Calculated values of the formation energy and maximum zone-centre phonon frequency without LO shift are reported for 19 crystals of two elements. All calculations were performed with MACE 0.3.16 at the MACE-MPA-0 level.

| crystal | formation energy (eV/atom) | max. phonon at Γ, no LO shift (cm⁻¹) |
|---|---|---|
| Ge13C3 (Cm) | 0.36 | 496.8 |
| Re3Mo (Pmm2) | 0.12 | 139.6 |
| GeO2 (P3_221) | -1.79 | 850.6 |
| CoCu2 (fluorite) | 0.68 | 226.8 |
| CoAg (P-3m1) | 0.28 | 227.6 |
| Mg2Bi (antifluorite) | -0.05 | 151.6 |
| ZrNb3 (P2/m) | 0.05 | 156.0 |
| Si3Ge (C2) | 0.15 | 404.6 |
| NaO (P4_2/mmc) | -0.81 | 334.1 |
| Co3Cu2 (Immm) | 0.09 | 234.4 |
| WMo (Cmmm) | 0.00 | 229.2 |
| Al5Cu (R-3c) | 0.00 | 292.7 |
| InAs (wurtzite) | -0.26 | 206.1 |
| Al4Ga (I4/mmm) | 0.01 | 263.8 |
| Ge3P4 (P31c) | 0.12 | 358.8 |
| CuIr (P4/mmm) | 0.26 | 208.8 |
| Al2Sn (antifluorite) | 0.31 | 166.1 |
| NbAl12 (Im-3) | -0.11 | 308.4 |
| NbIn7 (Im-3m) | 0.16 | 133.0 |

With 0.68 eV/atom, the formation energy of CoCu2 is the highest in the set. The lowest formation energy, -1.79 eV/atom, is calculated for GeO2. No clear relation between maximum zone-centre phonon frequency without LO shift and formation energy is apparent in this set.